**Point defects in crystals that contain nitrogen: change in volume per atom and distance to the site's neighbours**

For 12 point defects in crystals that contain nitrogen, the change in volume per atom and distance to the site's neighbours were calculated with PBE in GPAW, and the results are collected in the table.

| crystal | crystal structure | defect | change in volume (%) | mean distance to neighbours (Å) |
|---|---|---|---|---|
| Ba3N | P6_3/mcm | 16.7% Ca | -6.01 | 2.4036 |
| GeSn2N4 | Pm | 25% Al | -4.58 | 1.9304 |
| TaNbN2 | Pmc2_1 | 25% Ti | -0.43 | 2.0688 |
| HfWN2 | P-6m2 | 25% Zr | 0.25 | 2.3635 |
| MgGeN2 | P3m1 | In-doped, cell of 36 atoms | 1.65 | 2.0642 |
| SiGe5N8 | I-4 | Bi-doped, cell of 28 atoms | 4.85 | 2.1672 |
| Ga3InN4 | Pmn2_1 | 16.7% Sn | 4.89 | 2.1261 |
| Zr3Ti4NbN8 | Pm | 12.5% S | 6.98 | 2.4994 |
| WMo7N8 | P-6m2 | 14.3% Bi | 9.04 | 2.7879 |
| HfTi2N3 | Immm | 16.7% P | 10.70 | 2.4365 |
| Hf3CN2 | P-3m1 | 16.7% Pb | 11.60 | 2.8852 |
| HfTi3N4 | Pmmm | 25% P | 15.89 | 2.4084 |

The largest change in volume per atom in the table belongs to HfTi3N4 with 25% P (15.89 %), the smallest to Ba3N with 16.7% Ca (-6.01 %). Crystals with a larger distance to the site's neighbours tend to have a larger change in volume per atom as well. Ba3N with 16.7% Ca and In-doped MgGeN2 go against this tendency. The distance to the site's neighbours of Ba3N with 16.7% Ca is larger (2.4036 Å against 2.0642 Å), while its change in volume per atom is smaller: -6.01 % against 1.65 %. With 2.4036 Å and 2.4365 Å, Ba3N with 16.7% Ca and HfTi2N3 with 16.7% P are nearly matched in distance to the site's neighbours. In change in volume per atom, however, they differ clearly: -6.01 % for Ba3N with 16.7% Ca and 10.70 % for HfTi2N3 with 16.7% P.